The following table gives calculated values for 7 crystals of space group C2/m that contain oxygen: the density, formation energy, lattice parameter a and maximum zone-centre phonon frequency without LO shift, obtained with PBEsol in SIESTA 5.4.2.

| crystal | density (g/cm³) | formation energy (eV/atom) | a (Å) | max. phonon at Γ, no LO shift (cm⁻¹) |
|---|---|---|---|---|
| Ca2LaTaO6 | 5.8 | -3.33 | 9.886 | 767 |
| MgTiO3 | 3.8 | -3.16 | 11.171 | 847 |
| Ta3NbO8 | 9.1 | -2.81 | 9.860 | 693 |
| Ta2SO4 | 5.2 | -2.28 | 8.380 | 941 |
| NbMo3O8 | 6.4 | -2.28 | 9.825 | 723 |
| Bi4PClO4 | 8.7 | -0.97 | 12.503 | 487 |
| Bi4PBrO4 | 8.9 | -0.95 | 12.627 | 481 |

Of the crystals in the table, Ta2SO4 has the highest maximum zone-centre phonon frequency without LO shift (941 cm⁻¹) and Bi4PBrO4 has the lowest maximum zone-centre phonon frequency without LO shift (481 cm⁻¹). There is a general trend in the table. When the maximum zone-centre phonon frequency without LO shift is higher, the density is in most cases lower. The trend does not hold for Ta3NbO8 and Bi4PClO4. Although Ta3NbO8 has the higher maximum zone-centre phonon frequency without LO shift, 693 cm⁻¹ compared with 487 cm⁻¹, its density of 9.1 g/cm³ is higher than that of Bi4PClO4, 8.7 g/cm³.

The calculations say nothing about whether all of these crystals can be made. Some of them have so far only been described on paper.